# Formation energy, mean nearest-neighbour distance and density of crystals that contain cobalt: calculated values

Calculations were carried out with VASP 6.6.1 at the PBEsol level for 9 crystals that contain cobalt. The formation energy, mean nearest-neighbour distance and density obtained are listed below. The column for the mean atomic mass is given by the formula and does not depend on the calculations.

| crystal | mean atomic mass (u) | formation energy (eV/atom) | mean nearest-neighbour distance (Å) | density (g/cm³) |
|---|---|---|---|---|
| CoNi2PtMo4 (P4/mmm) | 94.40 | -0.0910 | 2.6075 | 11.820 |
| CoIrRu2 (P-6m2) | 113.32 | 0.0678 | 2.5538 | 14.641 |
| Al8Co3Ni2Cu3 (Pmm2) | 43.79 | -0.4894 | 2.4689 | 6.073 |
| AlCoNi (I4mm) | 48.20 | -0.3060 | 2.4329 | 7.184 |
| Ti3Co4Pt (R-3m) | 71.80 | -0.4898 | 2.3966 | 9.622 |
| CoNi3Si2 (P2_1/m) | 48.53 | -0.6117 | 2.2897 | 7.644 |
| CoNi5Pd2Si8 (Pm) | 49.37 | -0.5913 | 2.2812 | 6.580 |
| Mg2Co3Ni3C2 (P4mm) | 42.55 | -0.1525 | 2.0162 | 6.714 |
| CoAuO2 (R-3m) | 71.98 | -0.8128 | 1.9500 | 11.097 |

The mean nearest-neighbour distance ranges from 1.9500 Å for CoAuO2 to 2.6075 Å for CoNi2PtMo4. Crystals with a larger mean nearest-neighbour distance tend to have a higher formation energy as well. Not every pair fits. For Ti3Co4Pt the mean nearest-neighbour distance is 2.3966 Å and the formation energy is -0.4898 eV/atom. For Mg2Co3Ni3C2 they are 2.0162 Å and -0.1525 eV/atom. The formation energy of Ti3Co4Pt is lower, although its mean nearest-neighbour distance is larger.